Calculated mean nearest-neighbour distance, formation energy and density of crystals that contain titanium

The table below lists the mean nearest-neighbour distance, formation energy and density of 13 crystals that contain titanium. All values were calculated with PBE in GPAW.

| crystal | structure | mean nearest-neighbour distance (Å) | formation energy (eV/atom) | density (g/cm³) |
|---|---|---|---|---|
| Hf2TiN3 | I4/mmm | 2.19 | -1.67 | 11.040 |
| TiWN2 | P4/mmm | 2.15 | -0.76 | 10.879 |
| Ti2Ta2CN3 | Pmm2 | 2.15 | -1.22 | 10.245 |
| ZrHf2TiN4 | Cm | 2.22 | -1.69 | 10.080 |
| Lu3TiH8 | Pm-3m | 2.02 | -0.59 | 8.363 |
| Hf2Ti3B2C3 | Cm | 2.21 | -0.65 | 7.872 |
| TiCrCo4 | F-43m | 2.47 | -0.06 | 7.639 |
| HfTiNi2O6 | R3 | 1.98 | -2.13 | 6.716 |
| Zr2HfTiO8 | P1 | 2.00 | -3.33 | 6.410 |
| ZrTi2MoC4 | P2/m | 2.19 | -0.67 | 6.325 |
| TiAl12WMo2 | P-1 | 2.67 | -0.29 | 5.057 |
| SrCaTi2O6 | Pmm2 | 2.02 | -3.10 | 4.327 |
| TiO2 | P4_2/mnm | 1.96 | -3.00 | 4.135 |

The mean nearest-neighbour distance runs from 1.96 Å for TiO2 up to 2.67 Å for TiAl12WMo2. There is a tendency here: a higher formation energy usually goes along with a larger mean nearest-neighbour distance. The trend is not followed by Lu3TiH8 and ZrHf2TiN4. The formation energy of Lu3TiH8 is higher (-0.59 eV/atom, against -1.69 eV/atom for ZrHf2TiN4), while the mean nearest-neighbour distance of Lu3TiH8, at 2.02 Å, is smaller than the 2.22 Å of ZrHf2TiN4.